# Crystals with the rutile structure: lattice parameter c and mean nearest-neighbour distance

Each of the 12 crystals with the rutile structure in the table was calculated with r2SCAN in the unnamed plane-wave code, and the rows give the resulting lattice parameter c and mean nearest-neighbour distance.

| crystal | c (Å) | mean nearest-neighbour distance (Å) |
|---|---|---|
| CrBr2 | 3.690 | 2.53 |
| TiO2 | 2.954 | 1.95 |
| SiS2 | 3.295 | 2.22 |
| IrO2 | 3.162 | 1.96 |
| SiO2 | 2.669 | 1.76 |
| RuO2 | 3.107 | 1.93 |
| IrS2 | 3.687 | 2.33 |
| SiSe2 | 3.499 | 2.38 |
| GeO2 | 2.870 | 1.88 |
| SnO2 | 3.201 | 2.06 |
| CaF2 | 3.561 | 2.25 |
| ZrO2 | 3.257 | 2.10 |

- As a rule, where the mean nearest-neighbour distance is larger, the lattice parameter c is larger too.
- TiO2 and RuO2 go against this tendency: TiO2 has the larger mean nearest-neighbour distance (1.95 Å against 1.93 Å), yet its lattice parameter c is smaller, 2.954 Å against 3.107 Å.
- The largest mean nearest-neighbour distance in this set belongs to CrBr2 (2.53 Å) and the smallest to SiO2 (1.76 Å).